The table below lists the Debye temperature and Young's modulus of 13 crystals of space group Cmmm that contain oxygen, as calculated with PBEsol in the unnamed plane-wave code.

\begin{tabular}{lrr}
\hline
crystal & elastic Debye temperature (K) & Young's modulus (GPa) \\
\hline
TaMoO4 & 547.41 & 298.56 \\
V4C3O & 891.57 & 464.88 \\
Hf4C3O & 525.81 & 427.76 \\
LuWO4 & 409.25 & 202.15 \\
SrCo2O3 & 410.07 & 119.92 \\
Ba2Cu3O5 & 375.02 & 122.74 \\
TaSbO5 & 426.98 & 148.56 \\
InWO4 & 451.12 & 212.03 \\
AlMoO4 & 794.39 & 350.79 \\
ScWO4 & 522.65 & 232.78 \\
La4TeSO4 & 264.67 & 78.91 \\
ZrHfO4 & 524.60 & 257.05 \\
IrWO4 & 437.20 & 253.58 \\
\hline
\end{tabular}

- The highest Debye temperature is found for V4C3O and the lowest for La4TeSO4.
- As the Young's modulus increases, the Debye temperature mostly increases too.
- Compare Hf4C3O with TaMoO4. The Young's modulus is higher for Hf4C3O (427.76 GPa, against 298.56 GPa), while the Debye temperature of Hf4C3O is lower (525.81 K, against 547.41 K).